The longitudinal speed of sound, mean nearest-neighbour distance and Debye temperature given here for 10 crystals of the CsCl type came from PET-OMat-S calculations run in UPET.

```json
[
  {"crystal": "AlRu", "longitudinal speed of sound (km/s)": 6.42, "mean nearest-neighbour distance (Å)": 2.602, "elastic Debye temperature (K)": 487},
  {"crystal": "VRu", "longitudinal speed of sound (km/s)": 5.85, "mean nearest-neighbour distance (Å)": 2.603, "elastic Debye temperature (K)": 382},
  {"crystal": "RuGe", "longitudinal speed of sound (km/s)": 5.30, "mean nearest-neighbour distance (Å)": 2.629, "elastic Debye temperature (K)": 353},
  {"crystal": "MoSi", "longitudinal speed of sound (km/s)": 6.13, "mean nearest-neighbour distance (Å)": 2.637, "elastic Debye temperature (K)": 399},
  {"crystal": "PdSi", "longitudinal speed of sound (km/s)": 4.91, "mean nearest-neighbour distance (Å)": 2.646, "elastic Debye temperature (K)": 205},
  {"crystal": "FeSn", "longitudinal speed of sound (km/s)": 4.57, "mean nearest-neighbour distance (Å)": 2.717, "elastic Debye temperature (K)": 281},
  {"crystal": "HfCu", "longitudinal speed of sound (km/s)": 3.70, "mean nearest-neighbour distance (Å)": 2.800, "elastic Debye temperature (K)": 205},
  {"crystal": "LiHg", "longitudinal speed of sound (km/s)": 2.60, "mean nearest-neighbour distance (Å)": 2.887, "elastic Debye temperature (K)": 203},
  {"crystal": "MgAg", "longitudinal speed of sound (km/s)": 4.11, "mean nearest-neighbour distance (Å)": 2.887, "elastic Debye temperature (K)": 274},
  {"crystal": "LuHg", "longitudinal speed of sound (km/s)": 2.91, "mean nearest-neighbour distance (Å)": 3.157, "elastic Debye temperature (K)": 175}
]
```

A larger mean nearest-neighbour distance tended to go with a lower longitudinal speed of sound in this table. MoSi and VRu did not fit this. The mean nearest-neighbour distance of MoSi was larger (2.637 Å against 2.603 Å), but its longitudinal speed of sound, 6.13 km/s, was higher than the 5.85 km/s of VRu.